Point defects in crystals that contain magnesium, computed defect formation energy and maximum shift of a host atom

The table lists defect formation energy and maximum shift of a host atom for 14 point defects in crystals that contain magnesium. All values were calculated with SevenNet-l3i5 in SevenNet.

```json
[
  {"crystal": "MgBeO2", "crystal structure": "P3m1", "defect": "Be-on-Mg antisite, cell of 36 atoms", "defect formation energy (eV)": -0.52, "max. shift of a host atom (Å)": 0.230},
  {"crystal": "Mg7Zn", "crystal structure": "P-6m2", "defect": "Mg-on-Zn antisite, cell of 72 atoms", "defect formation energy (eV)": 0.01, "max. shift of a host atom (Å)": 0.066},
  {"crystal": "MgCu2", "crystal structure": "cubic Laves", "defect": "Mg-on-Cu antisite, cell of 24 atoms", "defect formation energy (eV)": 0.63, "max. shift of a host atom (Å)": 0.072},
  {"crystal": "MgZnTeSe", "crystal structure": "P3m1", "defect": "Te interstitial, cell of 37 atoms", "defect formation energy (eV)": 0.97, "max. shift of a host atom (Å)": 1.462},
  {"crystal": "Mg8SiGe3", "crystal structure": "Pm-3m", "defect": "Ge interstitial, cell of 25 atoms", "defect formation energy (eV)": 1.38, "max. shift of a host atom (Å)": 0.081},
  {"crystal": "MgRuSn4", "crystal structure": "I4/mcm", "defect": "Ru vacancy, cell of 23 atoms", "defect formation energy (eV)": 1.39, "max. shift of a host atom (Å)": 0.063},
  {"crystal": "Mg3ZnO4", "crystal structure": "Pm-3m", "defect": "Zn-on-Mg antisite, cell of 32 atoms", "defect formation energy (eV)": 2.81, "max. shift of a host atom (Å)": 0.028},
  {"crystal": "MgSe", "crystal structure": "rock salt", "defect": "Mg interstitial, cell of 33 atoms", "defect formation energy (eV)": 3.93, "max. shift of a host atom (Å)": 0.534},
  {"crystal": "MgZn2O3", "crystal structure": "Imm2", "defect": "O vacancy (site 1 of 3), +1% biaxial strain in the (100) plane, cell of 29 atoms", "defect formation energy (eV)": 3.98, "max. shift of a host atom (Å)": 0.241},
  {"crystal": "MgGa4CdO8", "crystal structure": "F-43m", "defect": "O vacancy (next to 1 Cd and 3 Ga), cell of 27 atoms", "defect formation energy (eV)": 4.08, "max. shift of a host atom (Å)": 0.723},
  {"crystal": "MgZn3O4", "crystal structure": "P3m1", "defect": "Zn vacancy (site 4 of 6), cell of 47 atoms", "defect formation energy (eV)": 4.99, "max. shift of a host atom (Å)": 0.616},
  {"crystal": "Mg3NF3", "crystal structure": "Pm-3m", "defect": "N vacancy, cell of 27 atoms", "defect formation energy (eV)": 5.02, "max. shift of a host atom (Å)": 0.022},
  {"crystal": "MgZnF4", "crystal structure": "Cmmm", "defect": "F vacancy (next to 2 Mg and 1 Zn), −2% biaxial strain in the (001) plane, cell of 23 atoms", "defect formation energy (eV)": 5.91, "max. shift of a host atom (Å)": 0.623},
  {"crystal": "Mg5ZnO6", "crystal structure": "Cmmm", "defect": "O vacancy (site 2 of 4), cell of 23 atoms", "defect formation energy (eV)": 7.07, "max. shift of a host atom (Å)": 0.035}
]
```

No clear link between the maximum shift of a host atom and the defect formation energy appears here. The maximum shift of a host atom is largest for the Te interstitial in MgZnTeSe (1.462 Å) and smallest for the N vacancy in Mg3NF3 (0.022 Å). All defects are neutral. Energies refer to exchange of atoms with the pure elements.